### Results for crystals of three elements: minimum optical phonon frequency, volume per atom and elastic constant C13

I ran rVV10 calculations in the unnamed plane-wave code for 15 crystals of three elements, and the table gives the resulting minimum optical phonon frequency, volume per atom and elastic constant C13.

\begin{tabular}{lrrrr}
\hline
crystal & structure & min. optical phonon at Γ (cm⁻¹) & volume per atom (Å³) & C13 (GPa) \\
\hline
HfMoS4 & P-6m2 & 22.00 & 20.45 & 10.96 \\
TiMo3S8 & P-6m2 & 18.70 & 18.78 & 12.34 \\
ScSiSe3 & R-3 & 73.78 & 24.84 & 12.56 \\
Ga4TeSe3 & P3m1 & 17.30 & 27.23 & 12.71 \\
GaInSe2 & P6\_3mc & 17.11 & 28.23 & 13.40 \\
InGeTe3 & R-3 & 27.36 & 32.90 & 13.83 \\
Zr4Te7Se & P3m1 & 10.13 & 31.09 & 14.42 \\
HfTi2Se6 & P-31m & 64.39 & 23.59 & 15.15 \\
Ag2WSe4 & I-42m & 37.87 & 27.41 & 15.29 \\
GeBiTe3 & P-31m & 18.24 & 34.90 & 16.40 \\
TiMo3Te8 & P-6m2 & 14.90 & 27.01 & 16.82 \\
NbFeS4 & P-6m2 & 19.33 & 18.45 & 17.71 \\
ReSeS & P-6m2 & 23.94 & 19.77 & 29.44 \\
Ga4BiSb3 & I4mm & 41.91 & 27.36 & 29.78 \\
GePbSe3 & P3m1 & 29.81 & 26.17 & 37.12 \\
\hline
\end{tabular}

Across these crystals, knowing the minimum optical phonon frequency told little about the elastic constant C13. The elastic constant C13 ranged from 10.96 GPa for HfMoS4 up to 37.12 GPa for GePbSe3.